We calculated the band gaps of 9 crystals of space group Fm-3m. The method was HSE06+D3(BJ), and the program was the unnamed code. The results fill the table below. The structures themselves were not relaxed here. That was done before, with PBEsol. One column needs no calculation. The mean atomic mass comes straight from the formula.

| crystal | band gap (eV) | mean atomic mass (u) |
|---|---|---|
| K2WCl6 | 0.000 | 52.7 |
| Rb2PdI6 | 0.356 | 115.4 |
| K2TeCl6 | 3.167 | 46.5 |
| BaSrTi2O6 | 3.315 | 41.7 |
| Ba2ZrTiO6 | 3.890 | 51.0 |
| Sr2ZrTiO6 | 4.013 | 41.0 |
| Sr2TiSnO6 | 4.900 | 43.8 |
| Sr2HfSnO6 | 5.806 | 56.8 |
| Sr2ZrSnO6 | 5.902 | 48.1 |

In this set, the band gap does not track the mean atomic mass. The two seem unrelated. The band gap ranges from 0.000 eV for K2WCl6 up to 5.902 eV for Sr2ZrSnO6.